### Calculated mean nearest-neighbour distance, band gap and density of crystals that contain oxygen

We calculated the mean nearest-neighbour distance, band gap and density of 9 crystals that contain oxygen with PBE+U in the unnamed plane-wave code, and the table summarizes the results. No calculation was needed for the mean atomic mass, since it follows from the formula.

| crystal | mean nearest-neighbour distance (Å) | band gap (eV) | density (g/cm³) | mean atomic mass (u) |
|---|---|---|---|---|
| Ba2TiSnO6 (Pmm2) | 2.1537 | 1.790 | 6.4 | 54 |
| Li2WPbO6 (P4/m) | 2.0340 | 0.000 | 6.7 | 50 |
| GeSnO4 (F-43m) | 1.7701 | 1.810 | 2.8 | 43 |
| TiGeO4 (F-43m) | 1.7618 | 4.330 | 2.2 | 31 |
| Si2SnO6 (C222) | 1.6608 | 3.201 | 3.0 | 30 |
| TiO2 (P4_2/nmc) | 1.9075 | 2.897 | 4.3 | 27 |
| LiCoO2 (R-3m) | 1.9818 | 2.874 | 4.9 | 24 |
| TiSiO4 (R3m) | 1.6793 | 3.819 | 1.9 | 23 |
| Li2O (Pn-3m) | 1.8044 | 2.716 | 1.4 | 10 |

Of all the crystals listed, TiGeO4 has the largest band gap, at 4.330 eV. The smallest value belongs to Li2WPbO6, at 0.000 eV. The band gap and the mean nearest-neighbour distance tend to move in opposite directions here: a larger band gap usually comes with a smaller mean nearest-neighbour distance. The trend does not hold for TiGeO4 and Si2SnO6. The band gap is 4.330 eV for TiGeO4 and 3.201 eV for Si2SnO6, while the mean nearest-neighbour distance is 1.7618 Å and 1.6608 Å respectively, so the mean nearest-neighbour distance of TiGeO4 is larger.